## Calculated distance to the site's neighbours and density of states near the Fermi level of point defects in crystals that contain cadmium

For 8 point defects in crystals that contain cadmium, the distance to the site's neighbours and density of states near the Fermi level were calculated with PBEsol using VASP 6.6.1, and the results are given below.

| crystal | crystal structure | defect | mean distance to neighbours (Å) | DOS within 0.4 eV of the Fermi level (states/eV per atom) |
|---|---|---|---|---|
| LiLaCdP2 | Pmmm | 16.7% Ga | 2.70 | 0.3 |
| Li2CdSiGe2 | R3m | Pb-doped, cell of 24 atoms | 3.06 | 0.3 |
| Cd3Ni | Cu3Au type | 4.17% Au | 2.87 | 0.5 |
| Mg2Cd3Ag3 | P-6m2 | In-doped, cell of 24 atoms | 2.99 | 0.3 |
| Cd | hcp | 2.78% Al | 2.90 | 0.2 |
| CaCdPb | P-62m | 11.1% Sc | 3.56 | 0.3 |
| TiCd | P4/nmm | 25% Pb | 3.10 | 0.7 |
| LiCd | R-3m | 6.25% In | 3.00 | 0.3 |

Of all entries, CaCdPb with 11.1% Sc has the largest distance to the site's neighbours, 3.56 Å, and LiLaCdP2 with 16.7% Ga the smallest, 2.70 Å. The density of states near the Fermi level does not follow the distance to the site's neighbours in any clear way here. Almost the same distance to the site's neighbours (2.87 Å for Cd3Ni with 4.17% Au, 2.90 Å for Cd with 2.78% Al) goes with a clearly different density of states near the Fermi level (0.5 states/eV per atom against 0.2 states/eV per atom).